# Calculated maximum zone-centre phonon frequency without LO shift and transverse speed of sound of crystals that contain hafnium

For 7 crystals that contain hafnium, the maximum zone-centre phonon frequency without LO shift and transverse speed of sound were determined by calculation. The method was PET-MAD-S 1.6 and the code was UPET 0.3.1.

| crystal | structure | max. phonon at Γ, no LO shift (cm⁻¹) | transverse speed of sound (km/s) |
|---|---|---|---|
| HfTiC2 | P4/mmm | 639.9 | 4.41 |
| HfB2 | P6/mmm | 753.1 | 4.29 |
| Hf2VN3 | P-3m1 | 580.6 | 3.48 |
| HfTiC2 | Pmmn | 674.9 | 4.40 |
| HfTaMo4 | Cmmm | 261.1 | 2.80 |
| HfTiCN | Cm | 689.0 | 4.21 |
| Zr4Hf4C3N5 | Cm | 609.7 | 3.91 |

On the whole, the data show a positive tendency, with a higher transverse speed of sound mostly found alongside a higher maximum zone-centre phonon frequency without LO shift. Comparing HfB2 with HfTiC2 (P4/mmm) illustrates a departure from the trend. With a maximum zone-centre phonon frequency without LO shift of 753.1 cm⁻¹ against 639.9 cm⁻¹, HfB2 might be expected to follow the pattern, yet its transverse speed of sound of 4.29 km/s is lower than the 4.41 km/s found for HfTiC2 (P4/mmm).